For 13 crystals that contain aluminium we calculated the density and volume per atom with SevenNet-0+D3(BJ) in SevenNet, and the table collects the results. The mean atomic mass is just the formula's atomic masses averaged, so it is not an output of the calculations.

| crystal | structure | density (g/cm³) | mean atomic mass (u) | volume per atom (Å³) |
|---|---|---|---|---|
| Al3GaO6 | R3 | 4.602 | 24.67 | 8.90 |
| Al2SiO5 | P-1 | 3.625 | 20.26 | 9.28 |
| AlH3 | Pnnm | 1.338 | 7.50 | 9.31 |
| NbAlO4 | P-4m2 | 5.186 | 30.65 | 9.81 |
| ScAlN2 | R-3m | 4.226 | 24.99 | 9.82 |
| YAlO3 | R-3c | 5.342 | 32.78 | 10.19 |
| Sc2AlGaO6 | R3 | 4.545 | 28.26 | 10.32 |
| La2AlGaO6 | R-3 | 6.851 | 47.05 | 11.40 |
| NbAlPb2O6 | Fm-3m | 8.521 | 63.03 | 12.28 |
| Lu4NbAlO10 | Cc | 7.357 | 61.23 | 13.82 |
| AlIn2N3 | P3m1 | 5.965 | 49.77 | 13.86 |
| Al2SeS | P-6m2 | 3.005 | 41.25 | 22.79 |
| Al2SbP | R3m | 3.585 | 51.67 | 23.94 |

If you sort by mean atomic mass, the volume per atom tends to climb along with it. It is a tendency, not a strict rule. NbAlPb2O6 and Al2SeS go against the trend. NbAlPb2O6 has the higher mean atomic mass of the two (63.03 u versus 41.25 u), but its volume per atom of 12.28 Å³ is smaller than the 22.79 Å³ we get for Al2SeS. For the 8 crystals that contain oxygen, the volume per atom averages 10.75 Å³, compared with 15.94 Å³ for the remaining ones.